Overview of maximum atomic spin moments for crystals of four elements

Below are 12 crystals of four elements with their maximum atomic spin moments, as calculated in VASP with PBE+U. The mean atomic mass is not a calculated result. It follows directly from the formula.

| crystal | structure | max. spin moment of an atom (μB) | mean atomic mass (u) |
|---|---|---|---|
| GaCd2NiO5 | Ima2 | 1.54 | 48.14 |
| K2Mn3Si5O14 | P-1 | 4.58 | 25.31 |
| Ba5VNi2O10 | I4/mmm | 1.51 | 56.39 |
| CsKVF5 | C2/m | 1.89 | 39.74 |
| CsNa2Co2F7 | Fmmm | 2.76 | 35.81 |
| Mn3NiAs2O9 | C2 | 4.62 | 34.49 |
| Sr2Ca2Mn3F14 | P-62m | 4.67 | 32.68 |
| V4InTlO9 | C2/m | 1.10 | 44.46 |
| CsSrCoO3 | Cmce | 2.88 | 54.58 |
| CsCrMo2O8 | P-3m1 | 2.87 | 42.07 |
| RbK2CoF5 | P4/mbm | 2.73 | 35.29 |
| Sr3V2CoO9 | P-3m1 | 2.69 | 37.84 |

The maximum atomic spin moment ranges from 1.10 μB for V4InTlO9 up to 4.67 μB for Sr2Ca2Mn3F14. On the whole, the maximum atomic spin moment and the mean atomic mass move in opposite directions: a larger maximum atomic spin moment tends to come with a lower mean atomic mass. CsSrCoO3 and CsKVF5 go the other way. Although the maximum atomic spin moment of CsSrCoO3 (2.88 μB) is larger than that of CsKVF5 (1.89 μB), the mean atomic mass of CsSrCoO3 (54.58 u) is higher than that of CsKVF5 (39.74 u). CsCrMo2O8 and RbK2CoF5 are a further case. With a maximum atomic spin moment of 2.87 μB against 2.73 μB, CsCrMo2O8 has the larger maximum atomic spin moment, and still its mean atomic mass is higher: 42.07 u for CsCrMo2O8, 35.29 u for RbK2CoF5.